This table holds calculated mean nearest-neighbour distance, elastic constant C33 and density for 13 crystals that contain phosphorus. The method was MACE-MPA-0+D3(BJ), and the program MACE.

\begin{tabular}{lrrrr}
\hline
crystal & structure & mean nearest-neighbour distance (Å) & C33 (GPa) & density (g/cm³) \\
\hline
CaMgPI & R3m & 2.78 & 78 & 3.59 \\
CaMgPBr & R3m & 2.71 & 70 & 3.05 \\
P2Te2Se & R-3m & 2.69 & 57 & 5.66 \\
CaMgPCl & R3m & 2.67 & 53 & 2.42 \\
GePTe3 & R-3 & 2.61 & 52 & 5.76 \\
Mg2PBr & P-6m2 & 2.60 & 105 & 2.79 \\
CuSbPCl & P3m1 & 2.51 & 107 & 5.32 \\
NbP & I4\_1md & 2.49 & 351 & 6.83 \\
Al5As3P2 & R3m & 2.40 & 167 & 3.23 \\
Ga3AsP2 & I-4m2 & 2.38 & 121 & 4.54 \\
Al6GaP7 & R3m & 2.36 & 180 & 2.64 \\
Al2PN & R3m & 2.05 & 273 & 2.77 \\
Li2TaPO6 & R-3 & 1.80 & 308 & 5.93 \\
\hline
\end{tabular}

Among these crystals the elastic constant C33 is highest for NbP (351 GPa) and lowest for GePTe3 (52 GPa). A higher elastic constant C33 mostly goes together with a smaller mean nearest-neighbour distance in this table. One departure from this concerns CaMgPI and GePTe3. Although the elastic constant C33 of CaMgPI is higher, at 78 GPa against 52 GPa, its mean nearest-neighbour distance is larger, at 2.78 Å against 2.61 Å.